### Change in volume per atom and distance to the site's neighbours across a set of point defects in crystals that contain oxygen

Calculations with GFN1-xTB in tblite 0.8.0 provide the change in volume per atom and distance to the site's neighbours of the 9 point defects in crystals that contain oxygen gathered in the table below.

| crystal | crystal structure | defect | change in volume (%) | mean distance to neighbours (Å) |
|---|---|---|---|---|
| AlGa3O6 | Cm | 11.1% Sn | 1.17 | 2.20 |
| Ti4O5 | I4/m | N-doped, cell of 36 atoms | −0.37 | 2.02 |
| Ga2O3 | C2/m | Si-doped, cell of 30 atoms | 1.91 | 1.66 |
| MgGa2O4 | spinel | Li-doped, cell of 28 atoms | −0.57 | 2.01 |
| Ti2O | CdI2 type | 12.5% W | −4.66 | 2.23 |
| Ga4SnO8 | C2/m | Al-doped, cell of 26 atoms | −0.64 | 1.80 |
| TiO | Pm-3m | N-doped, cell of 24 atoms | 0.04 | 1.98 |
| Ga3InO6 | Cm | F-doped, cell of 30 atoms | 2.51 | 2.20 |
| RuO2 | rutile | 6.25% Cd | 1.95 | 2.24 |

In this table the change in volume per atom does not follow the distance to the site's neighbours in any evident manner.